**Computed transverse speed of sound and volume per atom for crystals that contain cobalt**

I calculated the transverse speed of sound and volume per atom of 8 crystals that contain cobalt with PET-OMat-S, running UPET, and set out the values in the table below.

```
crystal,structure,transverse speed of sound (km/s),volume per atom (Å³)
FeCoNi6B4,Amm2,3.50,8.7
CoNiRu,Imm2,3.39,11.6
MnFe3Co2,P-3m1,3.29,11.2
Al6CoNi2,P-31m,3.10,13.7
Co2Cu,C2/m,2.90,11.2
NbAl2Co,I-4m2,2.63,14.6
CoNiPd4,P4/nmm,2.44,13.9
CoRhBiAs,P3m1,1.74,17.8
```

The highest transverse speed of sound in the table belongs to FeCoNi6B4 and the lowest to CoRhBiAs. By and large, transverse speed of sound and volume per atom run against each other in this table. Consider CoNiRu and Co2Cu. The transverse speed of sound is 3.39 km/s for CoNiRu and 2.90 km/s for Co2Cu, so CoNiRu has the higher transverse speed of sound. Its volume per atom, however, is larger: 11.6 Å³, as against 11.2 Å³.